# Mean nearest-neighbour distance, band gap, lattice parameter c and formation energy computed for a set of crystals of space group I4/m that contain oxygen

Below are calculated mean nearest-neighbour distance, band gap, lattice parameter c and formation energy for 9 crystals of space group I4/m that contain oxygen. The method throughout is AM05, and the code is SIESTA. Expect band gaps from AM05 to be smaller than measured ones in most cases.

| crystal | mean nearest-neighbour distance (Å) | band gap (eV) | c (Å) | formation energy (eV/atom) |
|---|---|---|---|---|
| Sr2HfRuO6 | 2.116 | 0.0 | 8.052 | −2.6947 |
| Sr2TiNbO6 | 2.120 | 0.0 | 7.943 | −3.1640 |
| Sr2HfTaO6 | 2.146 | 0.0 | 8.166 | −3.2211 |
| Sr2ZrNbO6 | 2.147 | 0.0 | 8.213 | −3.2370 |
| Sr2HfSnO6 | 2.170 | 3.9 | 8.263 | −2.8845 |
| Sr2HfPbO6 | 2.179 | 2.0 | 8.451 | −2.5986 |
| Sr2ZrNbS2O4 | 2.286 | 0.0 | 9.948 | −2.5675 |
| Sr2ZrHfS2O4 | 2.328 | 2.3 | 10.123 | −2.8058 |
| Sr2ZrSnS2O4 | 2.329 | 2.2 | 10.112 | −2.2370 |

The lattice parameter c ranges from 7.943 Å for Sr2TiNbO6 up to 10.123 Å for Sr2ZrHfS2O4. Crystals with a larger mean nearest-neighbour distance tend to have a larger lattice parameter c as well, though this is a tendency and not a strict rule.

For Sr2TiNbO6 and Sr2HfRuO6 the rule breaks down. The mean nearest-neighbour distance is 2.120 Å for Sr2TiNbO6 and 2.116 Å for Sr2HfRuO6, while the lattice parameter c is 7.943 Å for Sr2TiNbO6 and 8.052 Å for Sr2HfRuO6, so the lattice parameter c of Sr2TiNbO6 is smaller. If we take only the 3 crystals that contain sulfur, the lattice parameter c averages 10.061 Å. Over the remaining crystals it averages 8.181 Å.